Calculated density and mean nearest-neighbour distance for crystals that contain silicon

Table of density and mean nearest-neighbour distance, calculated with r2SCAN in GPAW, covering 9 crystals that contain silicon. The mean atomic mass is not a calculated result but follows from the formula.

| crystal | structure | density (g/cm³) | mean nearest-neighbour distance (Å) | mean atomic mass (u) |
|---|---|---|---|---|
| SiC3 | P-4m2 | 3.33 | 1.6928 | 16 |
| NaSiNO | R3m | 2.03 | 1.7789 | 20 |
| CdCu2SiSeO3 | Cm | 5.84 | 1.9068 | 49 |
| NbSi2C3 | P3m1 | 4.39 | 1.9339 | 31 |
| Cd4SiSnO8 | F-43m | 6.71 | 1.9406 | 52 |
| V3Cr3Si2 | R32 | 6.30 | 2.3576 | 46 |
| Si5Ge | P-3m1 | 2.86 | 2.3692 | 36 |
| VWSi3Ge | Cm | 8.01 | 2.5857 | 65 |
| Ta3Si5 | P4/mmm | 9.47 | 2.7238 | 85 |

On the whole, crystals with a higher density also have a higher mean atomic mass, though not without exception. SiC3 goes against this: its density is higher than that of NaSiNO (3.33 g/cm³ against 2.03 g/cm³), yet its mean atomic mass of 16 u is lower than the 20 u of NaSiNO. Although its atoms are heavier, NaSiNO is less dense than SiC3 because its volume per atom is larger, 16.580 Å³ compared with 8.004 Å³. Range of density: from 2.03 g/cm³ for NaSiNO up to 9.47 g/cm³ for Ta3Si5.